For 9 crystals of two elements, the elastic constant C11, longitudinal speed of sound and Young's modulus were calculated with PET-MAD-S 1.6 using UPET 0.3.1, and the results are given below.

```
crystal     structure  C11 (GPa)  longitudinal speed of sound (km/s)  Young's modulus (GPa)
MgH2           rutile      70.81                                 8.2                     86
Al6Ru             R-3     220.29                                 7.3                    200
Ta2C            P-31m     422.58                                 5.4                    354
Ta2N            P-31m     370.43                                 5.0                    295
PdSi            P2_13     171.10                                 4.7                     60
Si5Sn             R32      75.82                                 4.6                     42
Zn2Si    antifluorite      97.34                                 4.5                     68
Ge4Sn           I-4m2      99.97                                 4.3                     79
HgS          wurtzite      72.07                                 3.1                     36
```

The calculated longitudinal speed of sound was highest for MgH2 (8.2 km/s) and lowest for HgS (3.1 km/s). As a tendency, the Young's modulus was higher for crystals with a higher longitudinal speed of sound. Against this tendency, the Young's modulus of MgH2 (86 GPa) was lower than that of Ta2C (354 GPa), even though its longitudinal speed of sound was higher (8.2 km/s against 5.4 km/s). Another exception was found for PdSi and Ge4Sn. The longitudinal speed of sound of PdSi, 4.7 km/s, was higher than that of Ge4Sn, 4.3 km/s, but the Young's modulus of PdSi, 60 GPa, was lower than that of Ge4Sn, 79 GPa.